### Results for films that contain scandium: band gap, electron affinity and ionisation energy

Below, the band gap, electron affinity and ionisation energy are listed for 8 films that contain scandium. These values were obtained from calculations with PBEsol in Quantum ESPRESSO 7.5.

| crystal | crystal structure | film | band gap (eV) | electron affinity (eV) | ionisation energy (eV) |
|---|---|---|---|---|---|
| Sc2AlN3(100) | C2/m | 13.8 Å | 0.573 | 3.6 | 4.123 |
| ScAl2Ga3N6(10-10) | P31m | 9.7 Å | 2.286 | 3.7 | 6.001 |
| ScTaO4(001) | P2/c | 5.1 Å | 2.951 | 3.9 | 6.869 |
| Sc2Al4Ga3N9(010) | – | 14 Å, Sc at the surface | 1.471 | 1.9 | 3.418 |
| Sc2O3(0001) | P-3m1 | 5.6 Å | 3.968 | 3.2 | 7.125 |
| ScAl3N4(11-20) | P3m1 | 4.8 Å | 1.942 | 2.9 | 4.825 |
| ScAlIn2N4(010) | – | 9 Å, Al at the surface | 0.811 | 4.0 | 4.812 |
| ScAl2InN4(110) | Imma | 6.5 Å | 1.268 | 3.1 | 4.336 |

Where the ionisation energy is higher, the band gap is mostly larger too. This does not hold for ScAlIn2N4(010) and Sc2Al4Ga3N9(010). The ionisation energy of ScAlIn2N4(010) is higher (4.812 eV against 3.418 eV), but its band gap is smaller, at 0.811 eV against 1.471 eV. Of all crystals listed, Sc2O3(0001) has the highest ionisation energy, at 7.125 eV, and Sc2Al4Ga3N9(010) the lowest, at 3.418 eV.